Crystals that contain sulfur: volume per atom, band gap and formation energy

The table below lists volume per atom, band gap and formation energy for 10 crystals that contain sulfur, all calculated with PBEsol in VASP 6.6.1.

```
crystal	volume per atom (Å³)	band gap (eV)	formation energy (eV/atom)
Fe3PtSiS2 (R-3m)	13.569	0.000	-0.13
Tl3SbS3 (R3m)	26.703	1.137	-0.32
CdHg2S3 (Cm)	25.286	0.000	-0.32
ZnS (rock salt)	15.822	0.000	-0.54
TiCu4GeS6 (Cm)	17.978	0.165	-0.56
Hf2As2S (P-3m1)	21.150	0.000	-0.78
CsKS (half-Heusler)	38.677	2.023	-1.03
Mg4Se3S (P3m1)	25.195	2.654	-1.26
BaSrZr2S6 (P-6m2)	23.956	0.000	-1.75
EuVSO2 (P4/mmm)	13.790	0.000	-2.23
```

Sorting the table by formation energy does not bring the band gaps into any clear order. In this set the formation energy is highest for Fe3PtSiS2 (-0.13 eV/atom) and lowest for EuVSO2 (-2.23 eV/atom). As a rule, band gaps from PBEsol fall below the measured ones.